Band gap and Debye temperature: results for crystals that contain sodium

For 8 crystals that contain sodium, band gap and Debye temperature were calculated with PBEsol using SIESTA. The results are listed below.

```
crystal    structure  band gap (eV)  elastic Debye temperature (K)
NaSn3     Cu3Au type           0.00                            160
Na3AsSe4       I-43m           0.19                            176
Na3Bi       P6_3/mmc           0.00                            187
Na2PdAs2        Cmcm           0.00                            196
NaBr       rock salt           4.20                            215
K3NaH4         Pm-3m           2.04                            351
NaH        rock salt           3.63                            524
NaLi3H4         Pmmm           3.13                            890
```

Averaged over the 3 crystals that contain hydrogen, band gap is 2.93 eV. Over the other crystals it is 0.88 eV. The table shows a tendency for band gap to be larger where Debye temperature is higher. An exception: Na2PdAs2 has a Debye temperature of 196 K against 176 K for Na3AsSe4, so the higher value, but a band gap of 0.00 eV against 0.19 eV, which is smaller.